For 8 crystals that contain magnesium, the table gives band gaps as calculated with G0W0@HSE06 in VASP. The crystal structures were relaxed beforehand with another method, PBEsol. The column of mean atomic mass follows from the formula alone.

| crystal | structure | band gap (eV) | mean atomic mass (u) |
|---|---|---|---|
| Mg2ZnPbTe4 | Cm | 1.855 | 103.9 |
| Mg2ZnHgTe4 | Cm | 2.226 | 103.1 |
| MgZnCd2Te4 | Cm | 2.436 | 103.1 |
| Mg2ZnCdTe4 | Cm | 2.915 | 92.1 |
| Mg3ZnTe4 | Cm | 3.248 | 81.1 |
| MgGeAs2 | I-42d | 1.876 | 61.7 |
| Mg3ZnGe2O8 | R-3m | 5.536 | 29.4 |
| MgZnAl2Ga2O8 | Imm2 | 6.414 | 29.4 |

Looking at the band gap alone, the range runs from 1.855 eV for Mg2ZnPbTe4 to 6.414 eV for MgZnAl2Ga2O8. In most cases, the band gap is smaller where the mean atomic mass is higher.

Compare MgZnCd2Te4 with MgGeAs2: MgZnCd2Te4 has the higher mean atomic mass, 103.1 u against 61.7 u, and still its band gap (2.436 eV) is larger than that of MgGeAs2 (1.876 eV). For the 5 crystals that contain tellurium, the mean band gap comes to 2.536 eV. The other crystals give a mean of 4.609 eV.